Lattice parameter a and lattice parameter b of crystals of space group Cmm2 that contain oxygen

8 crystals of space group Cmm2 that contain oxygen with their lattice parameter a and lattice parameter b, calculated with rigid-ion Morse in LAMMPS 22 Jul 2025.

| crystal | a (Å) | b (Å) |
|---|---|---|
| TiSiSn2O8 | 6.495 | 6.478 |
| SiGeSn2O8 | 6.433 | 6.432 |
| Zr2TiSiO8 | 6.562 | 6.583 |
| Zr2GeSnO8 | 6.693 | 6.687 |
| TiGe2SnO8 | 6.371 | 6.469 |
| ZrSi2GeO8 | 6.132 | 6.440 |
| Ti2Sn3O10 | 6.603 | 6.645 |
| Zr2SiSnO8 | 6.636 | 6.639 |

Lattice parameter a ranges from 6.132 Å for ZrSi2GeO8 to 6.693 Å for Zr2GeSnO8. Where lattice parameter b is larger, lattice parameter a is mostly larger as well. TiGe2SnO8 and SiGeSn2O8 go against this. TiGe2SnO8 has the larger lattice parameter b (6.469 Å against 6.432 Å) but a smaller lattice parameter a (6.371 Å against 6.433 Å). Mean lattice parameter a: 6.407 Å for the 4 crystals that contain germanium, 6.574 Å for the rest. Some of these crystals exist only on paper, and calculations of this kind cannot tell whether they can be made.